The table below lists the maximum shift of a host atom and defect formation energy of 10 oxygen interstitials in crystals that contain nitrogen, all calculated with SevenNet-l3i5 in SevenNet.

| crystal | crystal structure | defect | max. shift of a host atom (Å) | defect formation energy (eV) |
|---|---|---|---|---|
| Ti2N | P4_2/mnm | O interstitial, cell of 25 atoms | 0.227 | −4.1 |
| ZrN | rock salt | O interstitial, cell of 33 atoms | 0.282 | −0.4 |
| Zr3NbN4 | Cmmm | O interstitial, cell of 33 atoms | 0.297 | 0.0 |
| ZrHfCN | R3m | O interstitial, cell of 29 atoms | 0.300 | −0.9 |
| TaNO | P2_1/c | O interstitial, cell of 25 atoms | 0.332 | 1.5 |
| ZrTi4N5 | I4/m | O interstitial, cell of 31 atoms | 0.448 | 0.6 |
| ZrSi5N8 | I-4 | O interstitial, cell of 29 atoms | 0.513 | 0.2 |
| Si3N4 | I-43d | O interstitial, cell of 57 atoms | 0.528 | 2.3 |
| GaAl3N4 | Pm-3m | O interstitial, cell of 33 atoms | 0.570 | 1.2 |
| GaInN2 | P3m1 | O interstitial, cell of 37 atoms | 0.654 | 0.3 |

The largest maximum shift of a host atom in the table belongs to the O interstitial in GaInN2 (0.654 Å), and the smallest to the O interstitial in Ti2N (0.227 Å). There is a general tendency in the table for a larger maximum shift of a host atom to go with a higher defect formation energy, although it does not hold for every pair. The O interstitial in GaInN2 goes against this: its maximum shift of a host atom is larger than that of the O interstitial in TaNO (0.654 Å against 0.332 Å), yet its defect formation energy is lower (0.3 eV against 1.5 eV).